For 11 point defects in crystals that contain oxygen, the table lists maximum atomic spin moment and gap between filled and empty levels. These are calculated values, obtained with PBE+D3(BJ) in CP2K. These calculations start from structures relaxed earlier with PBEsol.

| crystal | crystal structure | defect | max. spin moment of an atom (μB) | gap between filled and empty levels (eV) |
|---|---|---|---|---|
| AlGa2InO6 | R3 | Pb-doped, cell of 40 atoms | 0.430 | 0.000 |
| MgO | rock salt | Mg vacancy, cell of 31 atoms | 0.216 | 0.000 |
| GaInCu2O4 | P-3m1 | Ga vacancy, cell of 31 atoms | 0.233 | 0.000 |
| AlGa3O6 | R3 | Al vacancy, cell of 39 atoms | 0.420 | 0.000 |
| CsAgO | I4/mmm | 8.33% Pb | 0.703 | 0.289 |
| Al2O3 | R-3c | Ge-doped, cell of 40 atoms | 0.776 | 0.414 |
| SiO2 | Fddd | Si vacancy, cell of 35 atoms | 0.954 | 0.523 |
| LiIO3 | P6_3 | 16.7% N | 0.852 | 0.577 |
| GeTe2O6 | P2_1/c | Cl-doped, cell of 36 atoms | 0.762 | 0.792 |
| Mg2SiO4 | P-3m1 | 6.25% N | 0.849 | 0.801 |
| Si4SeN4O | Cm | N interstitial, cell of 31 atoms | 0.801 | 1.311 |

Broadly, the larger the maximum atomic spin moment, the larger the gap between filled and empty levels, though the rule is not strict. The trend breaks down for the Si vacancy in SiO2 and the N interstitial in Si4SeN4O. Although the Si vacancy in SiO2 has the larger maximum atomic spin moment of the two (0.954 μB and 0.801 μB), its gap between filled and empty levels is smaller than that of the N interstitial in Si4SeN4O (0.523 eV and 1.311 eV).